Crystals that contain arsenic and their bulk modulus, mean nearest-neighbour distance and shear modulus

We have now calculated the bulk modulus, mean nearest-neighbour distance and shear modulus for 10 crystals that contain arsenic, using PBEsol in VASP, and the results are collected in the table.

| crystal | structure | bulk modulus (GPa) | mean nearest-neighbour distance (Å) | shear modulus (GPa) |
|---|---|---|---|---|
| AsNO | I2_12_12_1 | 39.14 | 1.761 | 25.3 |
| B4AsP3 | Amm2 | 161.79 | 1.966 | 152.9 |
| GaNi2As | Pmc2_1 | 146.90 | 2.329 | 62.7 |
| Cd2Ge2AsP3 | C2 | 70.11 | 2.399 | 34.8 |
| Ga3In2As4P | R3m | 64.58 | 2.458 | 35.4 |
| Al2Ga2Sb3As | P-4m2 | 55.86 | 2.597 | 31.5 |
| Li2ZnCdAs2 | P-4m2 | 56.26 | 2.606 | 37.3 |
| Mg4ZnHgAs4 | P3m1 | 60.31 | 2.668 | 26.4 |
| In5Sb2As3 | I-4m2 | 49.70 | 2.701 | 23.2 |
| BaMg2BiAs | C2/m | 41.17 | 2.891 | 27.8 |

As a rough rule here, the higher the bulk modulus, the higher the shear modulus. The trend does not hold for Cd2Ge2AsP3 compared with Li2ZnCdAs2. With 70.11 GPa against 56.26 GPa, Cd2Ge2AsP3 has the higher bulk modulus, but its shear modulus of 34.8 GPa is lower than that of Li2ZnCdAs2, which is 37.3 GPa. At the top end of the bulk modulus column is B4AsP3 (161.79 GPa), and at the bottom end is AsNO (39.14 GPa).